**Crystals with the half-Heusler structure compared by lattice parameter a and maximum zone-centre phonon frequency without LO shift**

For 10 crystals with the half-Heusler structure, the lattice parameter a and maximum zone-centre phonon frequency without LO shift were calculated with UPET 0.3.1 at the PET-OMAD-S level and are given in the table.

| crystal | a (Å) | max. phonon at Γ, no LO shift (cm⁻¹) |
|---|---|---|
| TiNiSi | 5.52 | 341 |
| CaAuP | 6.35 | 232 |
| InCuGe | 6.16 | 169 |
| PbClF | 6.50 | 196 |
| LiZnSb | 6.30 | 285 |
| NbCoPb | 5.99 | 239 |
| InAuGe | 6.40 | 135 |
| AlCuRu | 5.60 | 292 |
| NaSrSb | 7.56 | 138 |
| NbFeBi | 6.01 | 248 |

The maximum zone-centre phonon frequency without LO shift is highest for TiNiSi (341 cm⁻¹) and lowest for InAuGe (135 cm⁻¹). The lattice parameter a and the maximum zone-centre phonon frequency without LO shift tend to change in opposite directions: crystals with a larger lattice parameter a mostly have a lower maximum zone-centre phonon frequency without LO shift. This does not hold for CaAuP and InCuGe: CaAuP has the larger lattice parameter a of the two, 6.35 Å compared with 6.16 Å, while its maximum zone-centre phonon frequency without LO shift of 232 cm⁻¹ is higher than the 169 cm⁻¹ of InCuGe. The lattice parameter a of CaAuP is 6.35 Å and that of InAuGe is 6.40 Å, almost equal. Their maximum zone-centre phonon frequencies without LO shift differ clearly, 232 cm⁻¹ against 135 cm⁻¹.